### Density of states near the Fermi level and substitution energy of fluorine-doped crystals

Below are the density of states near the Fermi level and substitution energy of 19 fluorine-doped crystals. None of these numbers are measured. They come from r2SCAN calculations done in VASP 6.6.1.

| crystal | crystal structure | defect | DOS within 0.4 eV of the Fermi level (states/eV per atom) | substitution energy (eV) |
|---|---|---|---|---|
| CaCuO2 | P4/mmm | F-doped, cell of 32 atoms | 0.160 | -1.39 |
| SrCuO2 | P4/mmm | F-doped, cell of 32 atoms | 0.165 | -1.73 |
| WC | WC type | F-doped, cell of 36 atoms | 0.188 | 1.08 |
| SrPd3O4 | Pm-3n | F-doped, cell of 32 atoms | 0.204 | -0.43 |
| TiNbIr2O8 | Cmmm | F-doped, cell of 24 atoms | 0.216 | -0.56 |
| Ba2TiNbO6 | P4/mmm | F-doped, cell of 30 atoms | 0.258 | -0.26 |
| BaSrTa2O6 | P4/mmm | F-doped, cell of 40 atoms | 0.262 | 1.75 |
| CaIrO3 | Cmcm | F-doped, cell of 30 atoms | 0.296 | -0.80 |
| SrCu2O3 | Cmmm | F-doped, cell of 36 atoms | 0.306 | -1.12 |
| Ti2CN | R-3m | F-doped, cell of 28 atoms | 0.319 | -0.84 |
| Zr2Ti2CN3 | R-3m | F-doped, cell of 32 atoms | 0.325 | -0.35 |
| TiTaCN | R3m | F-doped, cell of 28 atoms | 0.355 | -1.22 |
| TiMo7N8 | P3m1 | F-doped, cell of 32 atoms | 0.385 | -0.40 |
| Ti4O5 | I4/m | F-doped, cell of 36 atoms | 0.392 | 1.37 |
| Ba2IrO4 | I4/mmm | F-doped, cell of 35 atoms | 0.411 | -1.68 |
| W3MoN4 | P-6m2 | F-doped, cell of 24 atoms | 0.412 | 0.91 |
| IrO2 | P4_2/mnm | F-doped, cell of 24 atoms | 0.463 | 0.07 |
| TiH2 | fluorite | F-doped, cell of 24 atoms | 0.536 | -2.38 |
| Ti8N5 | P-4m2 | F-doped, cell of 26 atoms | 0.595 | 0.63 |

The substitution energy does not say much about the density of states near the Fermi level here. The two do not follow any clear pattern. The 3 crystals that contain copper have a mean substitution energy of -1.41 eV, while the rest average -0.19 eV. Looking at the substitution energy, the range runs from -2.38 eV for F-doped TiH2 up to 1.75 eV for F-doped BaSrTa2O6.

The defect energies are for neutral defects, with atoms exchanged with the pure elements.